## Data set: shear modulus, maximum zone-centre phonon frequency without LO shift, bulk modulus and transverse speed of sound of crystals that contain yttrium

We calculate the shear modulus, maximum zone-centre phonon frequency without LO shift, bulk modulus and transverse speed of sound of 8 crystals that contain yttrium with MACE-MPA-0, running MACE, and collect the results in this table.

| crystal | shear modulus (GPa) | max. phonon at Γ, no LO shift (cm⁻¹) | bulk modulus (GPa) | transverse speed of sound (km/s) |
|---|---|---|---|---|
| LaYRu4Sb4 (C2/m) | 32.5 | 232 | 112.03 | 1.934 |
| Y2Mn2AlSb (Amm2) | 34.1 | 240 | 53.34 | 2.463 |
| Y2GaInS6 (P-6m2) | 16.0 | 343 | 67.37 | 2.047 |
| YScIn2N4 (R3m) | 92.8 | 528 | 160.98 | 3.749 |
| YAl2Ga5O12 (R3) | 81.2 | 688 | 189.56 | 3.825 |
| YNbO4 (P2_1/c) | 77.1 | 769 | 168.94 | 3.930 |
| YScTa2O8 (P2) | 53.1 | 791 | 144.66 | 2.784 |
| YAlSi2O7 (C2) | 72.5 | 950 | 154.87 | 4.368 |

YAl2Ga5O12 has the highest bulk modulus in the table, at 189.56 GPa, and Y2Mn2AlSb has the lowest, at 53.34 GPa. A higher bulk modulus generally goes with a higher shear modulus in this table. LaYRu4Sb4 breaks the pattern relative to Y2Mn2AlSb. Its bulk modulus is higher (112.03 GPa against 53.34 GPa), while its shear modulus is lower (32.5 GPa against 34.1 GPa).